## Crystals that contain nitrogen and their densities of states near the Fermi level

Below you'll find 10 crystals that contain nitrogen with their densities of states near the Fermi level. These are calculated values. The method was LDA, run in FLEUR. The crystal structures had been relaxed beforehand with PBE, a different method from the one used here. The mean atomic mass is not a result of the calculations. It follows from the formula.

| crystal | DOS within 0.2 eV of the Fermi level (states/eV per atom) | mean atomic mass (u) |
|---|---|---|
| V4N (Pm-3m) | 1.298 | 43.55 |
| HfV3N4 (Cmmm) | 0.769 | 48.42 |
| Mo3N2 (R3m) | 0.544 | 63.17 |
| Hf2TiRuN4 (Pmmm) | 0.485 | 70.24 |
| Nb3N2 (R-3m) | 0.448 | 61.35 |
| YTi3N4 (Pm-3m) | 0.429 | 36.07 |
| Zr2HfCrN4 (R3m) | 0.271 | 58.62 |
| Sb2AsN (P-4m2) | 0.262 | 83.11 |
| In2AsN (R3m) | 0.202 | 79.64 |
| Hf4C3N (Pm-3m) | 0.178 | 95.50 |

Crystals with a higher density of states near the Fermi level mostly have a lower mean atomic mass. It is a tendency, not a strict rule. Against this, Mo3N2 has a higher density of states near the Fermi level than YTi3N4 (0.544 states/eV per atom against 0.429 states/eV per atom). Its mean atomic mass, 63.17 u, is higher than that of YTi3N4, 36.07 u. Hf2TiRuN4 and Zr2HfCrN4 also go against the tendency. With 0.485 states/eV per atom against 0.271 states/eV per atom, Hf2TiRuN4 has the higher density of states near the Fermi level. Its mean atomic mass of 70.24 u is still higher than the 58.62 u of Zr2HfCrN4. The density of states near the Fermi level ranges from 0.178 states/eV per atom for Hf4C3N to 1.298 states/eV per atom for V4N.